Values of density and lattice thermal conductivity at 300 K were calculated for 7 crystals of two elements using PET-OMat-S+D3(BJ) in UPET 0.3.1 and are tabulated here.

```
crystal,structure,density (g/cm³),lattice thermal conductivity at 300 K (W/(m K))
BeSe,zinc blende,4.4,127
GaP,wurtzite,4.1,108
CdS,P6_3mc,4.8,10
AlN,NiAs type,4.1,52
BaSe3,P-42_1m,5.5,1
BaF2,fluorite,4.8,7
HgS,zinc blende,7.4,1
```

Ranked by lattice thermal conductivity at 300 K, the crystals largely fall in the reverse order in density, but the match is not exact. One exception is BeSe compared with AlN. Its lattice thermal conductivity at 300 K of 127 W/(m K) exceeds the 52 W/(m K) of AlN, while its density of 4.4 g/cm³ is higher than the 4.1 g/cm³ of AlN.